For 13 crystals that contain titanium, the table gives quasiparticle mass enhancement and maximum lasting d-shell moment as calculated with PBEsol+DMFT in w2dynamics. Before these calculations, all structures had been relaxed with r2SCAN. The DMFT results are for the paramagnetic state at 600 K.

```
crystal     structure  mass enhancement  max. lasting moment of a d shell (μB)
TiN          P6_3/mmc              1.17                                   0.07
TiCu4Ag         F-43m              1.15                                   0.30
TiTa            P-3m1              1.12                                   0.19
Ti3AlN          Pm-3m              1.26                                   0.20
TiTaNbRu3        P4mm              1.15                                   0.15
TiSe2        P4_2/mnm              1.10                                   0.06
ScTi             Pmma              1.18                                   0.27
TiAlCu           Imma              1.42                                   0.54
TiSi             Cmcm              1.14                                   0.06
ZrTiSi2Ge2       F222              1.06                                   0.08
TiTa           P4/nmm              1.17                                   0.31
Ti3Ag        P6_3/mmc              1.36                                   0.38
Ti2SiGe        Pmc2_1              1.15                                   0.05
```

The maximum lasting d-shell moment is largest for TiAlCu and smallest for Ti2SiGe, at 0.54 μB and 0.05 μB. A larger quasiparticle mass enhancement tends to go with a larger maximum lasting d-shell moment. Exceptions exist. For Ti2SiGe, the quasiparticle mass enhancement is 1.15 and the maximum lasting d-shell moment 0.05 μB, for ZrTiSi2Ge2 they are 1.06 and 0.08 μB, so the quasiparticle mass enhancement of Ti2SiGe is larger while its maximum lasting d-shell moment is smaller. TiCu4Ag and TiSi have nearly the same quasiparticle mass enhancement, 1.15 and 1.14, but clearly different maximum lasting d-shell moments, 0.30 μB and 0.06 μB. The mean maximum lasting d-shell moment is 0.06 μB among the 3 crystals that contain silicon and 0.25 μB among the rest.